# Calculated minimum optical phonon frequency and elastic constant C44 of crystals that contain niobium

This table collects our PET-OMat-S results for the minimum optical phonon frequency and elastic constant C44 of 12 crystals that contain niobium. We run all calculations in UPET 0.3.1.

```
crystal        structure  min. optical phonon at Γ (cm⁻¹)  C44 (GPa)
TaNbW               P3m1                             76.0        6.4
TiNbN2              P3m1                            124.9       41.9
NbRuMo2O10          P4mm                             90.8       43.6
Li8NbO6              R-3                            162.8       63.5
TaNbN             P4/nmm                             87.9       68.5
TiNbAl2Co4         P-4m2                             78.0       73.7
NbGaPt      half-Heusler                            181.8       74.2
TaNb3Mo2C3          P3m1                             50.7       78.1
Nb6C5N             P-31m                            159.2       97.4
YNbC2               R-3m                            134.9      151.5
Nb4GeC3         P6_3/mmc                             58.3      161.8
NbCo2Rh           P4/mmm                            153.8      166.0
```

The minimum optical phonon frequency is highest for NbGaPt, at 181.8 cm⁻¹, and lowest for TaNb3Mo2C3, at 50.7 cm⁻¹. For these crystals, the minimum optical phonon frequency tells us little about the elastic constant C44: the two show no clear relation. Averaged over the 3 crystals that contain tantalum, the minimum optical phonon frequency is 71.5 cm⁻¹, against 127.2 cm⁻¹ for the remaining crystals. Calculations of this kind do not show whether all of these crystals can be made, and some exist only on paper.